Below are 6 crystals that contain aluminium. For each, the volume per atom and longitudinal speed of sound were calculated. The calculations used optB88-vdW in CP2K 2026.2.

```
crystal     structure  volume per atom (Å³)  longitudinal speed of sound (km/s)
Al2Ga2Sb3P       Cmm2                 27.72                                4.64
La2AlSi          Amm2                 27.71                                4.54
AlGaSbP          Pmm2                 25.30                                5.17
GaAlAs2         P-4m2                 23.83                                5.23
LiAlS2           R-3m                 16.04                                7.13
InAlN2           P3m1                 13.34                                6.88
```

In most pairs of crystals, the one with the higher longitudinal speed of sound has the smaller volume per atom. Check Al2Ga2Sb3P and La2AlSi for yourself. Al2Ga2Sb3P has the higher longitudinal speed of sound (4.64 km/s, against 4.54 km/s for La2AlSi), yet its volume per atom (27.72 Å³) is larger than that of La2AlSi (27.71 Å³). Al2Ga2Sb3P has the largest volume per atom in the table, at 27.72 Å³. InAlN2 has the smallest, at 13.34 Å³.